We computed the mean nearest-neighbour distance and surface energy of 9 films with (110) faces with MACE-MPA-0 in MACE. The values are listed below.

| crystal | crystal structure | film | mean nearest-neighbour distance (Å) | surface energy (J/m²) |
|---|---|---|---|---|
| Ta2W(110) | P4/mmm | 6.9 Å | 2.7676 | 2.7 |
| InAs(110) | zinc blende | 10.9 Å | 2.6535 | 0.5 |
| Al2CoCu(110) | Cmme | 6.4 Å | 2.4504 | 1.4 |
| PdSe2(110) | Pa-3 | 9.0 Å | 2.4486 | 0.5 |
| Ni(110) | fcc | 7.3 Å | 2.3846 | 3.2 |
| GaCuSe2(110) | I-42d | 3.9 Å | 2.3588 | 0.3 |
| InN(110) | zinc blende | 16.1 Å | 2.1627 | 1.3 |
| FeCoB(110) | Fmmm | 3.6 Å | 2.0049 | 2.6 |
| Ti2N(110) | I4_1/amd | 5.8 Å | 1.9810 | 2.5 |

The largest mean nearest-neighbour distance in the table belongs to Ta2W(110), with 2.7676 Å, and the smallest mean nearest-neighbour distance to Ti2N(110), with 1.9810 Å. In this table, the mean nearest-neighbour distance and the surface energy show no clear relation to each other.